**Films that contain oxygen: minimum direct gap and surface energy**

11 films that contain oxygen listed. Their minimum direct gap and surface energy were calculated with PBEsol, run in the unnamed plane-wave code.

| crystal | crystal structure | film | minimum direct gap (eV) | surface energy (J/m²) |
|---|---|---|---|---|
| Mg3Zn2CdO6(10-10) | P31m | 5.0 Å | 2.1 | 1.216 |
| CdBiBrO2(010) | P2_1/m | 6.3 Å | 2.9 | 0.503 |
| Sr2ZrTiO6(100) | I4/m | 5.6 Å | 3.6 | 0.993 |
| SnPbO3(110) | Cmcm | 9.3 Å | 1.6 | 0.857 |
| MgPbO3(11-20) | R3c | 10.8 Å | 0.9 | 1.215 |
| Lu4S5O(100) | C2 | 9.8 Å | 2.6 | 0.689 |
| Li2O(311) | antifluorite | 13.8 Å | 3.0 | 1.546 |
| MgTiO3(0001) | R-3 | 9.2 Å | 3.7 | 1.102 |
| SrBiClO2(100) | Cmcm | 11.4 Å | 1.6 | 0.926 |
| LiSbO3(11-20) | R-3 | 7.8 Å | 2.1 | 1.300 |
| WTeO6(10-10) | R-3 | 5.9 Å | 2.0 | 0.804 |

The minimum direct gap of MgTiO3(0001) is the largest here, 3.7 eV. That of MgPbO3(11-20) is the smallest, 0.9 eV. Minimum direct gap shows no clear dependence on surface energy in these rows. Mg3Zn2CdO6(10-10) and MgPbO3(11-20) barely differ in surface energy (1.216 J/m², 1.215 J/m²). In minimum direct gap they are well apart (2.1 eV, 0.9 eV).